## Computed defect formation energy, outward shift of the neighbours and maximum shift of a host atom of nitrogen vacancies

Here are the defect formation energy, outward shift of the neighbours and maximum shift of a host atom for 18 nitrogen vacancies. All values were calculated with MACE-MPA-0, using MACE 0.3.16.

\begin{tabular}{lrrrrr}
\hline
crystal & crystal structure & defect & defect formation energy (eV) & mean outward shift of neighbours (Å) & max. shift of a host atom (Å) \\
\hline
TaN & P-62m & N vacancy, cell of 35 atoms & 0.180 & -0.059 & 0.22 \\
Ga4AsN3 & P-43m & N vacancy, cell of 31 atoms & 0.475 & 0.046 & 0.45 \\
Ga2AsN & Cm & N vacancy (site 1 of 4), cell of 31 atoms & 1.252 & 0.213 & 0.91 \\
Nb2CN & R-3m & N vacancy, cell of 27 atoms & 1.283 & 0.038 & 0.07 \\
BaCuN & C2/c & N vacancy (site 2 of 2), cell of 35 atoms & 1.805 & -0.048 & 0.15 \\
LiZnN & half-Heusler & N vacancy, cell of 47 atoms & 1.990 & 0.060 & 0.11 \\
YSc2In2N5 & R3m & N vacancy (site 5 of 5), cell of 29 atoms & 2.054 & 0.038 & 0.17 \\
SiGe5N8 & F-43m & N vacancy (next to 4 Ge), cell of 27 atoms & 2.063 & -0.031 & 0.15 \\
ZrHf3Nb4N8 & P-6m2 & N vacancy (next to 3 Hf and 3 Nb), cell of 31 atoms & 2.325 & -0.002 & 0.09 \\
HfTaCN & R3m & N vacancy, cell of 27 atoms & 2.701 & 0.017 & 0.03 \\
ZrHfTiN3 & P3m1 & N vacancy (next to 3 Ti and 3 Zr), cell of 23 atoms & 2.799 & 0.052 & 0.09 \\
Li2ZrN2 & P-3m1 & N vacancy, cell of 44 atoms & 2.833 & 0.163 & 0.18 \\
YSc5N6 & P-3m1 & N vacancy (site 2 of 3), cell of 35 atoms & 2.954 & 0.144 & 0.15 \\
Ti2CN & P4/mmm & N vacancy, cell of 31 atoms & 3.058 & 0.105 & 0.11 \\
Hf4TiCN4 & R3m & N vacancy (site 1 of 4), cell of 29 atoms & 3.258 & 0.074 & 0.12 \\
Hf2TiC2N & I4mm & N vacancy, cell of 29 atoms & 3.638 & 0.066 & 0.07 \\
Si2GeN4 & P2\_1/m & N vacancy (site 3 of 4), cell of 27 atoms & 4.641 & -0.069 & 0.13 \\
Si5GeN8 & R-3m & N vacancy (next to 4 Si), cell of 27 atoms & 5.287 & 0.041 & 0.07 \\
\hline
\end{tabular}

In this table, the defect formation energy and the outward shift of the neighbours are not related in any clear way. The smallest outward shift of the neighbours belongs to the N vacancy in Si2GeN4, at −0.069 Å. The largest belongs to the N vacancy in Ga2AsN, at 0.213 Å. All defects here are neutral. Their energies refer to atoms exchanged with the pure elements.